### The maximum atomic spin moment and mean nearest-neighbour distance of crystals that contain bismuth

Calculations with PBE+D3(BJ) in VASP provide the maximum atomic spin moment and mean nearest-neighbour distance of the 17 crystals that contain bismuth gathered in the table below. The mean atomic mass is listed alongside the calculated values, although it follows simply from the composition given by the formula.

| crystal | mean atomic mass (u) | max. spin moment of an atom (μB) | mean nearest-neighbour distance (Å) |
|---|---|---|---|
| TiCuBi2O6 (P4mm) | 62.5 | 0.6 | 1.985 |
| VBiBr2N2 (Amm2) | 74.6 | 1.6 | 2.435 |
| VBiSe2O2 (P-6m2) | 75.0 | 0.4 | 2.496 |
| VBiTe2Se2 (P2/m) | 112.2 | 1.1 | 2.628 |
| VBiSe4 (P3m1) | 96.0 | 1.3 | 2.695 |
| TiIn2Bi2As (P-6m2) | 128.4 | 1.0 | 2.704 |
| VBiSe4 (P-6m2) | 96.0 | 1.0 | 2.714 |
| PrBiS2Cl2 (P4mm) | 80.8 | 1.9 | 2.749 |
| VBiAs2Cl2 (P-6m2) | 80.1 | 0.8 | 2.784 |
| CeBiSe2Cl2 (P4mm) | 96.3 | 0.8 | 2.822 |
| PrBiSe2Cl2 (P4mm) | 96.5 | 1.9 | 2.824 |
| MnBi2Te2Se2 (R3m) | 126.6 | 4.2 | 2.867 |
| MnInBiTe4 (R3m) | 127.0 | 4.0 | 2.910 |
| PrBiTe2Cl2 (P4mm) | 112.7 | 1.9 | 2.924 |
| MnBiSbTe4 (R3m) | 128.0 | 4.1 | 2.951 |
| MnBi2Te4 (R-3m) | 140.5 | 4.2 | 2.974 |
| VBi2SbI2 (P-6m2) | 140.7 | 2.0 | 3.036 |

Although the mean nearest-neighbour distance of PrBiTe2Cl2 (2.924 Å) is close to that of MnBiSbTe4 (2.951 Å), the two are clearly apart in maximum atomic spin moment, with 1.9 μB against 4.1 μB. Comparing the mean nearest-neighbour distance with the maximum atomic spin moment, one finds that the two mostly rise together, a larger mean nearest-neighbour distance going with a larger maximum atomic spin moment in most of the table. Compare VBiAs2Cl2 and VBiBr2N2. Although the mean nearest-neighbour distance of VBiAs2Cl2 is larger (2.784 Å against 2.435 Å), its maximum atomic spin moment (0.8 μB) is smaller than the 1.6 μB of VBiBr2N2. A mean maximum atomic spin moment of 4.1 μB is found for the 4 crystals that contain manganese, and of 1.3 μB for the rest.